## Calculated substitution energy, density of states near the Fermi level and distance to the site's neighbours of zirconium-doped crystals

The following table contains 13 zirconium-doped crystals. For each, the substitution energy, density of states near the Fermi level and distance to the site's neighbours were computed with PBEsol in the unnamed code.

```
crystal    crystal structure                      defect  substitution energy (eV)  DOS within 0.4 eV of the Fermi level (states/eV per atom)  mean distance to neighbours (Å)
Ta5NbN6                   Cm  Zr-doped, cell of 24 atoms                    -1.173                                                      0.096                            2.209
YB4                   P4/mbm  Zr-doped, cell of 40 atoms                     0.951                                                      0.118                            2.775
Hf2InN              P6_3/mmc  Zr-doped, cell of 32 atoms                    -0.191                                                      0.346                            2.267
HfMoCN                  P3m1  Zr-doped, cell of 36 atoms                     0.032                                                      0.368                            2.319
MoN                   P6_3mc  Zr-doped, cell of 32 atoms                    -1.726                                                      0.446                            2.222
Ti2WMoSi4               Pmm2  Zr-doped, cell of 32 atoms                     0.472                                                      0.455                            2.815
WMo2               CdI2 type  Zr-doped, cell of 27 atoms                    -0.114                                                      0.540                            2.768
TiS                NiAs type  Zr-doped, cell of 36 atoms                     0.021                                                      0.557                            2.518
RuO2                P4_2/mnm  Zr-doped, cell of 24 atoms                    -5.886                                                      0.639                            2.071
Sc5Ge3              P6_3/mcm  Zr-doped, cell of 32 atoms                     0.204                                                      0.697                            2.851
TiAl                  P4/mmm  Zr-doped, cell of 32 atoms                     0.047                                                      0.892                            2.870
TaCo3             Cu3Au type  Zr-doped, cell of 32 atoms                     0.403                                                      1.111                            2.580
V7Co                   Im-3m  Zr-doped, cell of 32 atoms                     1.301                                                      1.304                            2.620
```

As a rule, the crystals whose substitution energy is higher are also those whose distance to the site's neighbours is larger. The tendency is not without exceptions. The tendency does not hold for Zr-doped V7Co and Zr-doped TiAl: with 1.301 eV the substitution energy of Zr-doped V7Co is higher than the 0.047 eV of Zr-doped TiAl, while the distance to the site's neighbours of Zr-doped V7Co, 2.620 Å, is smaller than that of Zr-doped TiAl, 2.870 Å.

Defect energies are stated for neutral defects, with atoms exchanged with the pure elements.